Calculated volume per atom and formation energy are tabulated for 18 crystals of space group P4/mmm. Calculations were done with rev-vdW-DF2 in CP2K.

```json
[
  {"crystal": "TiAl", "volume per atom (Å³)": 16.116, "formation energy (eV/atom)": -0.4169},
  {"crystal": "HfNbC2", "volume per atom (Å³)": 11.805, "formation energy (eV/atom)": -0.8974},
  {"crystal": "Ti2PtW", "volume per atom (Å³)": 15.500, "formation energy (eV/atom)": -0.5403},
  {"crystal": "NaLiSc2Se4", "volume per atom (Å³)": 21.024, "formation energy (eV/atom)": -1.4799},
  {"crystal": "Zn3SnS4", "volume per atom (Å³)": 18.832, "formation energy (eV/atom)": -0.5766},
  {"crystal": "Cd2SeS", "volume per atom (Å³)": 22.154, "formation energy (eV/atom)": -0.5844},
  {"crystal": "ScAlN2", "volume per atom (Å³)": 10.095, "formation energy (eV/atom)": -1.6587},
  {"crystal": "CaYSbS", "volume per atom (Å³)": 26.903, "formation energy (eV/atom)": -1.6718},
  {"crystal": "MgSnSeS", "volume per atom (Å³)": 23.826, "formation energy (eV/atom)": -0.8199},
  {"crystal": "PtWMo2", "volume per atom (Å³)": 15.556, "formation energy (eV/atom)": -0.0835},
  {"crystal": "NaLiSc2S4", "volume per atom (Å³)": 18.155, "formation energy (eV/atom)": -1.7878},
  {"crystal": "HfTaSi2", "volume per atom (Å³)": 17.911, "formation energy (eV/atom)": -0.3406},
  {"crystal": "Cd2TeS", "volume per atom (Å³)": 24.896, "formation energy (eV/atom)": -0.3829},
  {"crystal": "LaSn2Pb", "volume per atom (Å³)": 29.817, "formation energy (eV/atom)": -0.5087},
  {"crystal": "Rb2LuTlCl6", "volume per atom (Å³)": 35.462, "formation energy (eV/atom)": -1.9431},
  {"crystal": "TiMoN2", "volume per atom (Å³)": 9.864, "formation energy (eV/atom)": -1.1442},
  {"crystal": "Al2CuRu", "volume per atom (Å³)": 13.420, "formation energy (eV/atom)": -0.4842},
  {"crystal": "TiAlC2", "volume per atom (Å³)": 9.999, "formation energy (eV/atom)": -0.1677}
]
```

The volume per atom and the formation energy vary independently of each other in this set, as far as can be seen. With almost equal volume per atom, 9.864 Å³ for TiMoN2 and 9.999 Å³ for TiAlC2, the two still differ clearly in formation energy (-1.1442 eV/atom and -0.1677 eV/atom). At -0.0835 eV/atom, the formation energy of PtWMo2 is the highest in the table. The lowest is that of Rb2LuTlCl6, at -1.9431 eV/atom. Averaged over the 3 crystals that contain scandium, the formation energy is -1.6421 eV/atom. Over the remaining crystals it is -0.7041 eV/atom.